### A table of defect formation energy and density of states near the Fermi level for point defects in crystals that contain aluminium

We calculated the defect formation energy and density of states near the Fermi level of 13 point defects in crystals that contain aluminium with PBEsol, using VASP, and collected the results in the table below.

```
crystal    crystal structure                                                                       defect  defect formation energy (eV)  DOS within 0.4 eV of the Fermi level (states/eV per atom)
Al4PN3                  P3m1                                   Al vacancy (site 3 of 4), cell of 31 atoms                           4.7                                                      0.182
Al2PN                   R-3m                                           P-on-Al antisite, cell of 28 atoms                           0.3                                                      0.194
Al8Si3C3                  Cm                                            Si interstitial, cell of 29 atoms                           0.5                                                      0.246
AlAg                 WC type  Al interstitial, +0.8% biaxial strain in the (0001) plane, cell of 37 atoms                           3.5                                                      0.286
AlCu6Sn                 Pmm2                                   Cu vacancy (site 1 of 4), cell of 31 atoms                           0.8                                                      0.302
Ca2Al7Cu                P4mm                        Ca vacancy (next to 12 Al and 4 Cu), cell of 39 atoms                           3.1                                                      0.304
ScAl2As3               P-6m2                                                 Sc vacancy, cell of 23 atoms                           3.7                                                      0.364
SrAlGa                 P-6m2                                            Al interstitial, cell of 25 atoms                           0.9                                                      0.490
Al9Co7                 Pm-3m                  Co-on-Al antisite (next to 8 Al and 6 Co), cell of 32 atoms                          −2.8                                                      0.518
Ta2AlCu                 Pmmm                                          Ta-on-Cu antisite, cell of 32 atoms                           0.2                                                      0.572
Ti3Al8Mo                Imm2                            Ti-on-Al antisite (site 1 of 8), cell of 24 atoms                           0.1                                                      0.583
Sc2Al3Pd3              P-4m2                  Al-on-Sc antisite (next to 4 Al and 8 Pd), cell of 32 atoms                           0.2                                                      0.653
Ti6Al5Ga                C2/m            Al-on-Ti antisite (next to 6 Al, 2 Ga and 4 Ti), cell of 36 atoms                           0.2                                                      0.798
```

Ordering the crystals by rising density of states near the Fermi level puts them roughly in order of falling defect formation energy. Compare the Sc vacancy in ScAl2As3 and the P-on-Al antisite in Al2PN. The density of states near the Fermi level is 0.364 states/eV per atom for the Sc vacancy in ScAl2As3 and 0.194 states/eV per atom for the P-on-Al antisite in Al2PN, so the Sc vacancy in ScAl2As3 has the higher density of states near the Fermi level. Still, its defect formation energy of 3.7 eV is higher than the 0.3 eV of the P-on-Al antisite in Al2PN. The Ca vacancy in Ca2Al7Cu and the Si interstitial in Al8Si3C3 are another exception. The Ca vacancy in Ca2Al7Cu has the higher density of states near the Fermi level (0.304 states/eV per atom against 0.246 states/eV per atom), yet its defect formation energy is higher than that of the Si interstitial in Al8Si3C3: 3.1 eV against 0.5 eV. The highest density of states near the Fermi level belongs to the Al-on-Ti antisite in Ti6Al5Ga (0.798 states/eV per atom), the lowest density of states near the Fermi level to the Al vacancy in Al4PN3 (0.182 states/eV per atom). We consider neutral defects only. Atoms removed or added are exchanged with the pure elements.